# Values of band gaps in crystals of four elements

What follows is a table of band gaps for 11 crystals of four elements, computed with HSE03 in VASP 6.6.1. The crystal structures themselves had been relaxed beforehand with a different method, PBE. The mean atomic mass is not a result of the calculations. It follows directly from the formula.

```
crystal      structure  mean atomic mass (u)  band gap (eV)
Ba2TiSnO6         Pmm2                 53.72            2.9
AlInCu2O4        P-3m1                 41.61            1.7
Li3AgBrCl3        I4mm                 39.37            3.6
Ba2TiPbO6        Fm-3m                 62.57            2.3
Li12I2BrCl9       C2/m                 30.67            4.7
Mg6TeSe2S3        P3m1                 43.96            2.0
Sc2GeTe3Se        Imm2                 89.19            0.8
Ga2InSbAs2        P3m1                 87.64            0.0
Na2InCuP2        P-4m2                 47.72            0.6
BaSrTi2O6        Fm-3m                 41.67            2.9
Zn4TeSeS2           Cm                 66.53            1.7
```

The band gap and the mean atomic mass mostly move in opposite directions here, with a larger band gap usually meaning a lower mean atomic mass. An example that does not fit is Ba2TiSnO6, whose band gap of 2.9 eV is larger than the 1.7 eV of AlInCu2O4, while its mean atomic mass, at 53.72 u, is higher than the 41.61 u of AlInCu2O4. The band gap is largest for Li12I2BrCl9 (4.7 eV) and smallest for Ga2InSbAs2 (0.0 eV). If you separate out the 3 crystals that contain indium, their mean band gap is 0.8 eV, compared with 2.6 eV for the rest.